This section collects maximum atomic spin moment, change in volume per atom and distance to the site's neighbours for 6 point defects in crystals that contain antimony. All values are my own PBEsol results from the unnamed code.

```
crystal    crystal structure                      defect  max. spin moment of an atom (μB)  change in volume (%)  mean distance to neighbours (Å)
FeSb3                   Im-3  Ag-doped, cell of 32 atoms                              0.93                 1.749                           2.7100
Mg2InSbN4             Pmn2_1  Na-doped, cell of 64 atoms                              0.17                 0.876                           2.2980
GdSb               rock salt                    6.25% Mg                              6.99                 0.247                           3.2203
Co3Ag3Sb2               P4mm                    12.5% Sn                              1.56                -0.402                           2.8883
Na3SbSe4               I-43m  As-doped, cell of 32 atoms                              0.30                -0.701                           2.5439
CdSbS2Br                C2/m                      25% Si                              0.20                -1.298                           2.4986
```

I find the largest value of change in volume per atom for Ag-doped FeSb3, 1.749 %, and the smallest for CdSbS2Br with 25% Si, -1.298 %. For these crystals, change in volume per atom and distance to the site's neighbours appear unrelated.